Calculated with PBEsol in VASP, the density of states near the Fermi level, maximum atomic spin moment, mean nearest-neighbour distance and degree of spin polarisation near the Fermi level of 9 crystals of space group R-3m are collected in the table below.

```
crystal   DOS within 0.2 eV of the Fermi level (states/eV per atom)  max. spin moment of an atom (μB)  mean nearest-neighbour distance (Å)  degree of spin polarisation (%)
CoCu4Ag                                                       0.953                             1.467                                 2.37                            63.98
MnFe6Co                                                       0.970                             2.328                                 2.41                            31.58
CoCu4Pt                                                       1.111                             1.517                                 2.35                            58.93
Mn4CdS5                                                       0.468                             3.910                                 2.50                            18.41
Mg3Cu2O5                                                      0.701                             0.601                                 2.10                            99.93
FeAu                                                          0.916                             2.787                                 2.72                            69.18
PrZnPO                                                        1.639                             1.857                                 2.35                           100.00
Al2Fe4Co                                                      0.886                             2.051                                 2.39                            12.33
Cr2SbCl                                                       0.340                             3.695                                 2.71                            72.55
```

Where the mean nearest-neighbour distance is larger, the maximum atomic spin moment tends to be larger too. One exception is FeAu: its mean nearest-neighbour distance is larger than that of Mn4CdS5 (2.72 Å against 2.50 Å), yet its maximum atomic spin moment is smaller (2.787 μB against 3.910 μB).

The 3 crystals that contain copper have a mean maximum atomic spin moment of 1.195 μB, the others one of 2.771 μB. With 3.910 μB, Mn4CdS5 has the largest maximum atomic spin moment listed, while Mg3Cu2O5 has the smallest at 0.601 μB.